This table lists 15 crystals that contain tin with their density and elastic constant C44. All values were calculated with MACE-MPA-0 in MACE 0.3.16.

```
crystal             structure  density (g/cm³)  C44 (GPa)
MgAu4Sn                 F-43m            12.45         15
Co2AuSn                P4/mmm            12.23         84
Ni4CuAuSn2               R-3m            10.78         28
Ni4CuAgSn2               R-3m             9.51         28
NiCu3Ag2Sn2               R3m             9.11          5
TiSnPb2O6              P4/mmm             8.49         80
Fe3GeSn                   R3m             7.93         38
YPdSn            half-Heusler             6.95         13
AlInSn2O6                  R3             6.19         48
CaSn3              Cu3Au type             6.05         22
CaSnO3                    R-3             4.96         52
Mg4SiSnO8               F-43m             4.08         98
CsSnBr3      cubic perovskite             4.00          6
Si20Sn3C                 P3m1             3.05         33
Si12SnC3                 P3m1             2.98         30
```

Knowing the density of a crystal here says little about its elastic constant C44. Averaged over the 3 crystals that contain gold, the density is 11.82 g/cm³, against 6.11 g/cm³ for the rest.